A table of mean nearest-neighbour distance and surface energy for films with (001) faces

This table gives calculated values of mean nearest-neighbour distance and surface energy for 11 films with (001) faces. The calculations were done with MACE-MPA-0 in MACE.

```
crystal       crystal structure    film  mean nearest-neighbour distance (Å)  surface energy (J/m²)
VO2(001)               P4_2/mnm   4.2 Å                                1.833                  1.394
PtSi(001)                  Pnma  12.0 Å                                2.434                  1.388
LaSb(001)             rock salt  12.9 Å                                3.227                  0.476
Al4Cu(001)                 I4/m   3.9 Å                                2.594                  0.858
ScAlN2(001)            I4_1/amd   8.3 Å                                2.037                  1.356
HfC(001)              rock salt  14.0 Å                                2.292                  2.011
TiO2(001)                  Pbcn   7.4 Å                                1.872                  0.936
RhAs2(001)               P2_1/c   5.6 Å                                2.427                  0.891
IrO2(001)                rutile   6.4 Å                                1.921                  2.042
GaMo4S8(001)              F-43m   9.7 Å                                2.332                  0.553
ThSb(001)             rock salt   9.4 Å                                3.111                  0.685
```

Of the crystals in the table, LaSb(001) has the largest mean nearest-neighbour distance, at 3.227 Å, and VO2(001) has the smallest, at 1.833 Å. The surface energy and the mean nearest-neighbour distance tend to move in opposite directions in this table, although not without exception.

Compare HfC(001) with TiO2(001). Although HfC(001) has the higher surface energy of the two (2.011 J/m² and 0.936 J/m²), its mean nearest-neighbour distance of 2.292 Å is larger than the 1.872 Å of TiO2(001). Compare VO2(001) with PtSi(001). Their surface energy is almost identical, at 1.394 J/m² and 1.388 J/m², yet the mean nearest-neighbour distance is 1.833 Å for VO2(001) and 2.434 Å for PtSi(001).